Calculations with VASP at the PBE level supply the mean nearest-neighbour distance and formation energy of the 12 crystals that contain zinc assembled in the table.

| crystal | mean nearest-neighbour distance (Å) | formation energy (eV/atom) |
|---|---|---|
| ZnAl3Ga4 (Cm) | 2.5237 | 0.06 |
| CaZn2 (P6/mmm) | 2.8096 | −0.28 |
| La2Zn17 (R-3m) | 2.6705 | −0.26 |
| ZnCdCu4O6 (Cm) | 1.9733 | −0.62 |
| Zn2Pb4Te5Se (Pm) | 2.8483 | −0.36 |
| Li2Zn (R3m) | 2.8137 | −0.06 |
| MgZnNiAu (P4/mmm) | 2.6440 | −0.29 |
| ZnIn2O4 (R3m) | 2.0856 | −1.47 |
| ZnGe3O4 (Cmmm) | 2.2822 | −0.77 |
| Mg2Zn2HF7 (Cm) | 1.9217 | −2.58 |
| Zn3CdO4 (R3m) | 2.0155 | −1.29 |
| Zn2PbAs (Pm) | 2.7852 | 0.11 |

Taken together, the entries show the mean nearest-neighbour distance growing with the formation energy in most cases, so that a higher formation energy mostly goes with a larger mean nearest-neighbour distance. One departure from the trend concerns ZnAl3Ga4 and Zn2Pb4Te5Se. Although the formation energy of ZnAl3Ga4 is higher, at 0.06 eV/atom compared with −0.36 eV/atom, its mean nearest-neighbour distance is smaller, 2.5237 Å against 2.8483 Å. Of the crystals in the table, Zn2Pb4Te5Se has the largest mean nearest-neighbour distance, at 2.8483 Å, while Mg2Zn2HF7 has the smallest, at 1.9217 Å.